# Calculated volume per atom and formation energy for crystals that contain mercury

The following 18 crystals that contain mercury were calculated with WC in SIESTA 5.4.2, and the table reports their volume per atom and formation energy.

| crystal | volume per atom (Å³) | formation energy (eV/atom) |
|---|---|---|
| HgTe (P6_3/mmc) | 33.4 | -0.03 |
| HgPbTeSe (Pmm2) | 37.2 | -0.18 |
| Hg3Te2Se (C222_1) | 33.6 | -0.19 |
| HgSbSe2 (R-3m) | 25.3 | -0.22 |
| Cd3Hg2Te5 (R3m) | 34.6 | -0.25 |
| Ti3Hg (Pm-3n) | 16.9 | -0.26 |
| Hg5Se4S (I-4m2) | 29.0 | -0.27 |
| GaInHgTe4 (I-4) | 32.8 | -0.27 |
| ZnHg3Se4 (P3m1) | 27.6 | -0.31 |
| MnHgSeS (P3m1) | 25.5 | -0.32 |
| Cu2HgGeS4 (I-42m) | 19.8 | -0.35 |
| Na4HgP2 (R-3m) | 25.9 | -0.38 |
| Zn3HgTe2S2 (P3m1) | 24.7 | -0.40 |
| Cd3Hg2SeS4 (R3m) | 26.2 | -0.48 |
| ZnCd2HgS4 (P1) | 23.2 | -0.67 |
| Mg3Hg2SeS4 (R3m) | 25.0 | -0.96 |
| CaHgO2 (R-3m) | 16.9 | -1.88 |
| La2HgGeO6 (P4/mmm) | 13.6 | -2.00 |

Taken as a whole, the entries with a larger volume per atom also show a higher formation energy in most cases. Cd3Hg2SeS4 and Ti3Hg run counter to this tendency. Cd3Hg2SeS4 has the larger volume per atom of the two, 26.2 Å³ against 16.9 Å³, but a lower formation energy, -0.48 eV/atom against -0.26 eV/atom. A mean volume per atom of 32.7 Å³ is found for the 6 crystals that contain tellurium, against 22.9 Å³ for all other entries.